## The density, band gap and volume per atom of crystals of four elements

The values in the table were not taken from experiment but calculated with PBEsol+D3(BJ) in GPAW: they gave the density, band gap and volume per atom of 15 crystals of four elements.

| crystal | structure | density (g/cm³) | band gap (eV) | volume per atom (Å³) |
|---|---|---|---|---|
| Cu2ZnSnS4 | Ama2 | 4.81 | 0.000 | 18.96 |
| Ba2LiBrO6 | Fm-3m | 5.99 | 0.484 | 12.69 |
| Al5GaAs3P3 | P3m1 | 3.41 | 1.166 | 21.18 |
| AlIn2AsP2 | P3m1 | 4.57 | 0.780 | 23.83 |
| AlGa2As2N | I-4m2 | 5.03 | 0.000 | 18.18 |
| AlGaSbAs | P3m1 | 4.88 | 0.369 | 24.97 |
| AlGaIn2O6 | R3 | 6.51 | 2.142 | 10.77 |
| AlGaIn2As4 | P-42m | 5.27 | 0.430 | 24.66 |
| Zn2Cd4Te5Se | Pmm2 | 6.05 | 0.763 | 29.67 |
| Mg3Zn3Se4O2 | R32 | 4.55 | 0.000 | 18.75 |
| CdCu2GeSe4 | I-42m | 5.93 | 0.000 | 21.97 |
| Al4Ga2As5P | P3m1 | 4.11 | 1.130 | 21.96 |
| Cd3SnTeSe3 | P3m1 | 5.63 | 0.563 | 30.27 |
| GaBAsN | P-6m2 | 4.60 | 0.512 | 15.30 |
| CdCu2SnSe4 | I-42m | 6.02 | 0.000 | 23.26 |

The density was highest for AlGaIn2O6 and lowest for Al5GaAs3P3, with values of 6.51 g/cm³ and 3.41 g/cm³. Knowing the density of a crystal in this set did not tell us much about its band gap. We split the table into the 3 crystals that contain phosphorus and the others. The mean density was 4.03 g/cm³ for the first group and 5.44 g/cm³ for the second.